I ran HSE06 calculations in VASP for 16 crystals of space group R3. The table gives their band gaps. The crystal structures had been relaxed beforehand with PBEsol, a different method from the one used here. The mean atomic mass is not a result of the calculations. It follows from the formula.

| crystal | mean atomic mass (u) | band gap (eV) |
|---|---|---|
| Mg2SiGeSe6 | 62.32 | 0.7 |
| La2GaInO6 | 55.84 | 4.8 |
| KLiTaNbO6 | 41.59 | 4.1 |
| Li2TaVO6 | 34.18 | 3.7 |
| In7As6P | 91.73 | 0.6 |
| GeSb2O6 | 45.79 | 2.4 |
| Na5Li3HfO6 | 27.35 | 4.7 |
| PbSb2O6 | 60.75 | 2.0 |
| Pt4Bi5P3 | 159.85 | 0.0 |
| ScIn3O6 | 48.54 | 3.7 |
| LaScAlBiO6 | 51.58 | 4.2 |
| SnSb2O6 | 50.91 | 2.4 |
| Sc3AlO6 | 25.78 | 6.3 |
| MgZn3Cd2O6 | 45.10 | 2.2 |
| Li7NbO6 | 16.96 | 5.3 |
| Ga3InO6 | 42.00 | 3.9 |

For band gap, Sc3AlO6 is at the top with 6.3 eV. Pt4Bi5P3 is at the bottom with 0.0 eV. Mean atomic mass and band gap mostly move in opposite directions. Where the mean atomic mass is higher, the band gap is usually smaller. La2GaInO6 and Li2TaVO6 go against this. La2GaInO6 has the higher mean atomic mass, 55.84 u against 34.18 u. Yet its band gap is larger, 4.8 eV against 3.7 eV. Averaged over the 13 crystals that contain oxygen, the band gap is 3.8 eV. For the rest it is 0.4 eV.